The net spin moment per atom and band gap of crystals of four elements as calculated

The table below lists the net spin moment per atom and band gap of 9 crystals of four elements, as I calculated them with HSEsol in the unnamed plane-wave code. For the structures I relied on a prior relaxation with r2SCAN. Unlike the other columns, the mean atomic mass comes from the formula, not from the calculations.

| crystal | structure | net moment per atom (μB) | mean atomic mass (u) | band gap (eV) |
|---|---|---|---|---|
| LaMnAsO | P4/nmm | 0.000 | 71.2 | 1.71 |
| Sr2GaOsO6 | Fm-3m | 0.300 | 53.1 | 1.84 |
| Ba3Nb2MnO9 | P-3m1 | 0.333 | 53.1 | 2.57 |
| HfTi2WO8 | Cmmm | 0.167 | 48.8 | 0.00 |
| Ca2GaOsO6 | Fm-3m | 0.300 | 43.6 | 1.79 |
| TiNbRu2O8 | Cmmm | 0.250 | 39.2 | 0.00 |
| HfTi2VO8 | Pm | 0.083 | 37.8 | 2.71 |
| Ni2GeO4F2 | Pnma | 0.222 | 32.4 | 2.07 |
| TiNbCr2O8 | Cmmm | 0.417 | 31.1 | 0.00 |

There is no clear tendency linking the net spin moment per atom with the mean atomic mass among these crystals.